For 6 films that contain arsenic we give the maximum atomic spin moment and work function. All values were computed with r2SCAN using the unnamed code. The crystal structures had previously been relaxed with PBE.

\begin{tabular}{lrrrr}
\hline
crystal & crystal structure & film & max. spin moment of an atom (μB) & work function (eV) \\
\hline
MnCuAs(010) & Pnma & 3.7 Å & 4.1 & 4.0 \\
GdCuAs2(100) & P4/nmm & 7.9 Å & 7.0 & 4.0 \\
Mn4Al2SbAs(100) & – & 10 Å, As at the surface & 3.7 & 4.2 \\
Mn2AlAs(100) & P2\_1 & 4.7 Å & 3.5 & 4.2 \\
FeMoAs2(100) & Pmn2\_1 & 10.0 Å & 2.7 & 4.5 \\
CrAs(010) & Pnma & 3.6 Å & 3.0 & 5.3 \\
\hline
\end{tabular}

On the whole, the maximum atomic spin moment is smaller where the work function is larger. CrAs(010) and FeMoAs2(100) go against this: CrAs(010) has the larger work function (5.3 eV against 4.5 eV), yet its maximum atomic spin moment is larger (3.0 μB against 2.7 μB). The maximum atomic spin moment ranges from 2.7 μB for FeMoAs2(100) to 7.0 μB for GdCuAs2(100).